The density of states near the Fermi level and substitution energy in this table come from PBEsol calculations in VASP 6.6.1 and cover 7 point defects in crystals that contain antimony.

```json
[
  {"crystal": "TiSb2", "crystal structure": "I4/mcm", "defect": "As-doped, cell of 24 atoms", "DOS within 0.4 eV of the Fermi level (states/eV per atom)": 0.4, "substitution energy (eV)": -0.06},
  {"crystal": "Sb", "crystal structure": "R-3m", "defect": "Pb-doped, cell of 32 atoms", "DOS within 0.4 eV of the Fermi level (states/eV per atom)": 0.3, "substitution energy (eV)": 0.15},
  {"crystal": "GaSbP6", "crystal structure": "R3m", "defect": "Zn-doped, +2% biaxial strain in the (0001) plane, cell of 32 atoms", "DOS within 0.4 eV of the Fermi level (states/eV per atom)": 0.2, "substitution energy (eV)": 0.20},
  {"crystal": "Al6GaSbP6", "crystal structure": "R3m", "defect": "In-doped, cell of 42 atoms", "DOS within 0.4 eV of the Fermi level (states/eV per atom)": 0.1, "substitution energy (eV)": 0.71},
  {"crystal": "PdSbSe", "crystal structure": "P2_13", "defect": "S-doped, cell of 24 atoms", "DOS within 0.4 eV of the Fermi level (states/eV per atom)": 0.4, "substitution energy (eV)": 0.02},
  {"crystal": "Ta2AgSb3", "crystal structure": "P-4m2", "defect": "Hg-doped, cell of 24 atoms", "DOS within 0.4 eV of the Fermi level (states/eV per atom)": 0.4, "substitution energy (eV)": 0.10},
  {"crystal": "ZrZn4Sb2As2", "crystal structure": "P4/mmm", "defect": "Hf-doped, cell of 36 atoms", "DOS within 0.4 eV of the Fermi level (states/eV per atom)": 0.3, "substitution energy (eV)": 0.37}
]
```

The highest substitution energy in the table belongs to In-doped Al6GaSbP6 (0.71 eV), the lowest to As-doped TiSb2 (-0.06 eV). Crystals with a higher substitution energy mostly have a lower density of states near the Fermi level, though not in every case. One case against the trend: for Hf-doped ZrZn4Sb2As2 the substitution energy is 0.37 eV and the density of states near the Fermi level is 0.3 states/eV per atom, for Zn-doped GaSbP6 the substitution energy is 0.20 eV and the density of states near the Fermi level is 0.2 states/eV per atom. The higher substitution energy here comes with the higher density of states near the Fermi level. The defect energies assume neutral defects and atoms taken from or given to the pure elements.